### Table of mean nearest-neighbour distance, minimum direct gap and density for crystals that contain silicon

This table contains 8 crystals that contain silicon together with their mean nearest-neighbour distance, minimum direct gap and density. None of the values were taken from elsewhere, since I calculated all of them with PBEsol+U in the unnamed plane-wave code.

\begin{tabular}{lrrr}
\hline
crystal & mean nearest-neighbour distance (Å) & minimum direct gap (eV) & density (g/cm³) \\
\hline
SiO2 (rutile) & 1.77 & 5.354 & 4.2 \\
ZrSiO4 (F-43m) & 1.68 & 5.030 & 2.2 \\
TiSiO4 (F-43m) & 1.65 & 4.482 & 1.9 \\
SiGeO4 (Cmmm) & 1.81 & 3.050 & 5.3 \\
SnSiO4 (F-43m) & 1.66 & 2.969 & 2.6 \\
SnSiO4 (Cmmm) & 1.84 & 2.110 & 5.9 \\
TiSiO4 (Cmmm) & 1.82 & 1.428 & 4.2 \\
ZrSiO4 (Cmmm) & 1.85 & 1.382 & 4.9 \\
\hline
\end{tabular}

When I compared the minimum direct gap with the mean nearest-neighbour distance, a larger minimum direct gap was most of the time linked to a smaller mean nearest-neighbour distance. I noticed at least one case that does not fit. With 5.354 eV, the minimum direct gap of SiO2 is larger than the 4.482 eV of TiSiO4 (F-43m), but the mean nearest-neighbour distance of SiO2 is larger, at 1.77 Å against 1.65 Å. The minimum direct gap ranges from 1.382 eV for ZrSiO4 (Cmmm) to 5.354 eV for SiO2.